Listed below are 10 crystals of three elements with their formation energy and mean nearest-neighbour distance, as obtained from PBE calculations in GPAW.

```
crystal,structure,formation energy (eV/atom),mean nearest-neighbour distance (Å)
NaAlGe,P4/nmm,-0.1922,2.8111
AgAu3Pd,P3m1,0.1146,2.7290
Ni3Sn3Sb,Cm,-0.2164,2.6067
CoAgAs4,R-3m,0.0894,2.5219
Zr2TiC3,Immm,-0.8643,2.2684
Cd2SnO4,Pbam,-1.3103,2.1522
LuGaO3,P6_3/mmc,-2.2676,2.1258
VMoN2,P-6m2,-0.6089,2.1116
Ti2MoB6,R-3m,-0.8402,1.9604
WSi2C3,Imm2,0.2698,1.9163
```

LuGaO3 has the lowest formation energy in the table, at −2.2676 eV/atom. The highest formation energy, 0.2698 eV/atom, is found for WSi2C3. Sorting the entries by mean nearest-neighbour distance does not bring the formation energy into any clear order.